The 8 films with (010) faces in the table below were calculated with PBE in CP2K, and for each we give the work function, mean nearest-neighbour distance, density of states near the Fermi level and surface energy.

| crystal | crystal structure | film | work function (eV) | mean nearest-neighbour distance (Å) | DOS within 0.2 eV of the Fermi level (states/eV per atom) | surface energy (J/m²) |
|---|---|---|---|---|---|---|
| TiIrO4(010) | P2_1/c | 4.8 Å | 6.026 | 1.87 | 0.69 | 1.27 |
| WMoO4(010) | Cmmm | 10.5 Å | 5.160 | 1.95 | 0.42 | 1.28 |
| W6C5(010) | C2/m | 9.1 Å | 4.718 | 2.11 | 0.45 | 2.77 |
| NiPd2IrGe2(010) | P2_1/m | 5.7 Å | 4.663 | 2.45 | 0.61 | 1.49 |
| CuSe2(010) | Pnnm | 12.5 Å | 5.256 | 2.46 | 0.54 | 0.14 |
| BaNi2As2(010) | C2/m | 8.4 Å | 3.844 | 2.52 | 0.73 | 0.62 |
| WMoSi2Ge2(010) | Amm2 | 9.3 Å | 4.479 | 2.56 | 0.49 | 1.89 |
| CuAg2Sn(010) | P2_1/m | 7.0 Å | 4.359 | 2.79 | 0.38 | 0.67 |

Of all the entries, TiIrO4(010) reaches the largest work function (6.026 eV), while BaNi2As2(010) has the smallest work function (3.844 eV). On the whole, the work function falls as the mean nearest-neighbour distance rises. One departure concerns CuSe2(010) and W6C5(010). With 2.46 Å, CuSe2(010) has a larger mean nearest-neighbour distance than W6C5(010) with 2.11 Å, but its work function is larger: 5.256 eV compared with 4.718 eV.